## Films that contain zirconium: electron affinity, ionisation energy and band gap

For 8 films that contain zirconium, the electron affinity, ionisation energy and band gap listed here come from calculations with PBEsol, carried out in VASP 6.6.1.

```
crystal         crystal structure                    film  electron affinity (eV)  ionisation energy (eV)  band gap (eV)
ZrGeO4(100)                 I-4m2                   3.8 Å                     4.5                   7.791            3.3
BaZrS3(100)                  Pnma                   7.1 Å                     4.5                   6.035            1.6
ZrSiC2(11-20)              P6_3mc                   8.2 Å                     2.8                   3.705            0.9
Zr3Hf2O10(110)                  –  7 Å, Hf at the surface                     2.6                   6.036            3.4
ZrSi3O8(010)                 Cmmm                   9.5 Å                     4.4                   6.680            2.2
Zr3Sn2O10(110)                  –  7 Å, Sn at the surface                     4.2                   6.849            2.6
ZrHfO4(010)                    Pc                   5.2 Å                     3.4                   7.343            3.9
ZrSe2(100)                 Pca2_1                   6.7 Å                     3.4                   4.144            0.8
```

ZrSiC2(11-20) has the lowest ionisation energy in the table (3.705 eV), and ZrGeO4(100) the highest (7.791 eV). Broadly speaking, a larger band gap goes hand in hand with a higher ionisation energy in this table. Zr3Hf2O10(110) and Zr3Sn2O10(110) go against the tendency: Zr3Hf2O10(110) has the larger band gap of the two (3.4 eV against 2.6 eV), while its ionisation energy is lower (6.036 eV against 6.849 eV).